Here we have 7 crystals of space group P6_3mc. For each one, the maximum zone-centre phonon frequency without LO shift, minimum optical phonon frequency, volume per atom and band gap were calculated with r2SCAN+D3(BJ) in the unnamed code.

| crystal | max. phonon at Γ, no LO shift (cm⁻¹) | min. optical phonon at Γ (cm⁻¹) | volume per atom (Å³) | band gap (eV) |
|---|---|---|---|---|
| ZnS | 347.4 | 43 | 19.28 | 2.81 |
| CuSeCN | 2199.4 | 17 | 19.15 | 2.13 |
| BiTeCl | 196.0 | 19 | 33.14 | 1.53 |
| BiTeI | 156.9 | 16 | 38.66 | 1.51 |
| BiTeBr | 167.5 | 18 | 35.26 | 1.45 |
| BiTeF | 216.5 | 10 | 27.00 | 1.32 |
| WSe2 | 311.8 | 11 | 20.70 | 1.18 |

ZnS has the largest band gap here, 2.81 eV. WSe2 has the smallest, 1.18 eV. Now compare the band gap with the minimum optical phonon frequency. Crystals whose band gap is larger mostly have a higher minimum optical phonon frequency too. This is a tendency, not a strict rule. Not every pair follows this. For CuSeCN, the band gap is 2.13 eV, above the 1.53 eV of BiTeCl. But the minimum optical phonon frequency of CuSeCN is 17 cm⁻¹, which is lower than the 19 cm⁻¹ of BiTeCl.